## Density of states near the Fermi level and work function of films with (010) faces that contain carbon

Unnamed-code calculations with r2SCAN supplied the density of states near the Fermi level and work function of the 10 films with (010) faces that contain carbon tabulated below. The crystal structures had been relaxed with PBE before these calculations.

| crystal | crystal structure | film | DOS within 0.2 eV of the Fermi level (states/eV per atom) | work function (eV) |
|---|---|---|---|---|
| Ta3CN2(010) | Amm2 | 4.6 Å | 1.01 | 4.369 |
| Nb2V2CN3(010) | Cm | 4.6 Å | 0.57 | 3.919 |
| HfTiMo2C4(010) | C2/m | 6.2 Å | 0.51 | 3.877 |
| Nb2CN(010) | C2/m | 7.9 Å | 0.43 | 3.559 |
| Zr2NbMoC4(010) | C2/m | 6.4 Å | 0.39 | 3.504 |
| Si3Ge4Sn2C(010) | Imm2 | 7.9 Å | 0.35 | 4.851 |
| Si2Ge3Sn2C(010) | Cm | 7.8 Å | 0.30 | 4.408 |
| Hf2TiWC4(010) | C2/m | 7.9 Å | 0.28 | 3.580 |
| Hf2TiCN2(010) | Imm2 | 9.0 Å | 0.26 | 2.656 |
| Si3Ge4SnPbC(010) | Cm | 7.8 Å | 0.25 | 4.347 |

No clear relation between work function and density of states near the Fermi level appears in this table.